Here you will find calculated values of the mean nearest-neighbour distance and density of states near the Fermi level for 11 crystals that contain tellurium. The calculations were done with r2SCAN+rVV10 in the unnamed code. The column with the mean atomic mass is derived from the formula of each crystal rather than calculated.

| crystal | structure | mean atomic mass (u) | mean nearest-neighbour distance (Å) | DOS within 0.2 eV of the Fermi level (states/eV per atom) |
|---|---|---|---|---|
| NbWTeSe3 | P3m1 | 107 | 2.599 | 0.5 |
| ZrTaTe4 | P2/m | 130 | 2.824 | 0.5 |
| WSnTe4 | P3m1 | 135 | 2.834 | 0.4 |
| PtTe2 | CdI2 type | 150 | 2.703 | 0.4 |
| MnGeTe3 | R-3 | 102 | 2.599 | 0.4 |
| TaSnTe4 | P2/m | 135 | 2.821 | 0.4 |
| Zr2TiTe6 | C2/m | 111 | 2.837 | 0.3 |
| HfWTe2Se2 | P3m1 | 129 | 2.669 | 0.3 |
| Ga4Te3S3 | C2/m | 76 | 2.473 | 0.2 |
| ZrMoTe4 | P-6m2 | 116 | 2.819 | 0.2 |
| In4Te3S3 | C2/m | 94 | 2.667 | 0.1 |

Zr2TiTe6 has the largest mean nearest-neighbour distance in this set, 2.837 Å, while Ga4Te3S3 has the smallest, 2.473 Å. There is a tendency, with some exceptions, for the mean atomic mass to be higher in crystals where the mean nearest-neighbour distance is larger. Compare Zr2TiTe6 with PtTe2. Although Zr2TiTe6 has the larger mean nearest-neighbour distance (2.837 Å, against 2.703 Å for PtTe2), its mean atomic mass of 111 u is lower than the 150 u of PtTe2. HfWTe2Se2 and In4Te3S3 have nearly the same mean nearest-neighbour distance (2.669 Å and 2.667 Å), but clearly different values of the mean atomic mass: 129 u and 94 u.